We run PBEsol+D3(BJ) calculations in VASP on 6 crystals that contain hydrogen and collect their minimum direct gaps in the table below. The geometry comes from another method: we relax each crystal structure with HSE06+D3 before computing anything else. We don't compute the mean atomic mass. It follows directly from the chemical formula.

```
crystal     structure  mean atomic mass (u)  minimum direct gap (eV)
H2C9S2I2N2        P-1                 26.83                    1.484
H2C5S2N2       P2_1/c                 14.02                    1.797
TeH4CN2          Pnma                 21.46                    2.759
H4SeCN2        Pmc2_1                 15.38                    2.869
H4CSN2         Pmc2_1                  9.51                    3.358
H4CN2O           Pnma                  7.51                    5.247
```

H4CN2O has the largest minimum direct gap in the table, 5.247 eV, and H2C9S2I2N2 has the smallest, 1.484 eV. Mean atomic mass and minimum direct gap tend to pull in opposite directions here: a higher mean atomic mass usually comes with a smaller minimum direct gap. TeH4CN2 breaks this: its mean atomic mass is 21.46 u against 14.02 u for H2C5S2N2, so it has the higher mean atomic mass, yet its minimum direct gap of 2.759 eV is larger than the 1.797 eV of H2C5S2N2.